This table holds 9 crystals of space group R3 that contain phosphorus. Each row gives the density and mean nearest-neighbour distance, calculated with MACE-MPA-0 in MACE 0.3.16.

```
crystal         density (g/cm³)  mean nearest-neighbour distance (Å)
Ag6SbPSe6                  5.93                                2.541
FeNi2PO6                   5.30                                1.824
Ag6SbPS6                   5.15                                2.363
GaIn6P7                    4.48                                2.520
Ga2InP3                    4.21                                2.418
Ti3CuAgP6TeO24             3.44                                1.639
RbNiP3O9                   2.89                                1.664
LiNiP3O9                   2.50                                1.598
Na3PH6O7                   2.22                                1.408
```

Na3PH6O7 shows the lowest density, 2.22 g/cm³. Ag6SbPSe6 shows the highest, 5.93 g/cm³. As a rule, a larger mean nearest-neighbour distance comes with a higher density. The rule is a tendency, not a law. An exception is GaIn6P7 against FeNi2PO6: GaIn6P7 has the larger mean nearest-neighbour distance of the two (2.520 Å against 1.824 Å), yet its density of 4.48 g/cm³ is lower than that of FeNi2PO6 (5.30 g/cm³). The mean density is 3.27 g/cm³ for the 5 crystals that contain oxygen and 4.94 g/cm³ for all others.